Debye temperature, elastic constant C13 and elastic constant C12 in a set of crystals of three elements

Here are 18 crystals of three elements. For each one the table gives the Debye temperature, elastic constant C13 and elastic constant C12. These are calculated values, from PBEsol runs in the unnamed code.

```
crystal   structure  elastic Debye temperature (K)  C13 (GPa)  C12 (GPa)
YAgGe         P-62m                            339      68.48         54
WMoB           P3m1                            513     188.30        151
Ta3MoN4       P-6m2                            608     189.18        200
NaZnP        P4/nmm                            353      24.16         18
Al5As3P2        R3m                            429      41.27         50
GeSb2O6          R3                            342      15.39         68
GaBSb2         P3m1                            300      33.36         47
Al4GaAs5        I-4                            369      53.47         45
TiTaSi2       P-6m2                            391     126.03        146
Al4GaN5        R-3m                           1050      65.67        118
ZnPbP2        I-42d                            277      49.36         50
LaPtSb        P-6m2                            204      54.91        136
Ti3Al2W3        R32                            352     139.52        134
Hg5Se4S         R3m                            148      37.96         43
Y3Mg2In       P-3m1                            283      16.33         31
WSiC2         P-4m2                            436     177.85        118
Ti3TaCu2     P4/mmm                            273     139.88        102
BaHfAs2        R-3m                            259      52.34         34
```

Crystals with a higher elastic constant C12 tend to have a higher elastic constant C13 as well. The rule is not strict. GeSb2O6 and BaHfAs2 break the pattern. With 68 GPa against 34 GPa, GeSb2O6 has the higher elastic constant C12. Its elastic constant C13 of 15.39 GPa is lower than the 52.34 GPa of BaHfAs2. Another counter-example is LaPtSb compared with Ti3TaCu2. The higher elastic constant C12 belongs to LaPtSb, with 136 GPa against 102 GPa. Even so, LaPtSb has an elastic constant C13 of 54.91 GPa, which is lower than the 139.88 GPa of Ti3TaCu2.